## In-plane Young's modulus and mean nearest-neighbour distance of sheets that contain oxygen

We calculated the in-plane Young's modulus and mean nearest-neighbour distance of 10 sheets that contain oxygen with SevenNet-l3i5. The calculations were run in SevenNet. The results are in the table.

```
crystal,in-plane Young's modulus (N/m),mean nearest-neighbour distance (Å)
HfO2,141.8,2.11
PtO2,127.2,2.06
IrO2,108.3,2.02
SnO2,103.7,2.13
GaInO2,59.8,2.06
PbO2,59.5,2.24
Cd5SnO6,27.9,2.20
Sr5SnO6,25.1,2.31
Ba5SnO6,19.8,2.41
SnPb5O6,18.6,2.29
```

In most cases, a larger mean nearest-neighbour distance goes with a lower in-plane Young's modulus. There may be exceptions. HfO2 does not fit the trend when compared with IrO2. It has the larger mean nearest-neighbour distance of the two (2.11 Å and 2.02 Å). However, its in-plane Young's modulus is higher (141.8 N/m and 108.3 N/m). Of the crystals in the table, 5 contain tin. On average, their in-plane Young's modulus is 39.0 N/m. For the remaining ones it is 99.3 N/m.